Formation energy and mean nearest-neighbour distance for a set of crystals of two elements

This table gives the formation energy and mean nearest-neighbour distance of 10 crystals of two elements. The figures were calculated, using MS2 within GPAW.

```
crystal    structure  formation energy (eV/atom)  mean nearest-neighbour distance (Å)
HfO2        I4_1/amd                     −3.4933                                 2.06
TiO2        P4_2/nmc                     −3.0173                                 1.90
AgI        rock salt                     −0.1952                                 3.03
AgPd         WC type                     −0.0373                                 2.79
CuAg         WC type                      0.1418                                 2.69
InAs     zinc blende                     −0.2375                                 2.64
LiGa2         P6/mmm                     −0.2345                                 2.66
AlNi       CsCl type                     −0.6177                                 2.48
MgAg       CsCl type                     −0.2320                                 2.85
NbN        rock salt                     −1.0716                                 2.20
```

For the mean nearest-neighbour distance, the extremes are AgI (3.03 Å) and TiO2 (1.90 Å), the former being the largest and the latter the smallest. The formation energy and the mean nearest-neighbour distance tend to rise together: a higher formation energy mostly goes with a larger mean nearest-neighbour distance. One case running against this is CuAg, whose formation energy (0.1418 eV/atom) exceeds that of AgI (−0.1952 eV/atom) while its mean nearest-neighbour distance (2.69 Å) is smaller than that of AgI (3.03 Å).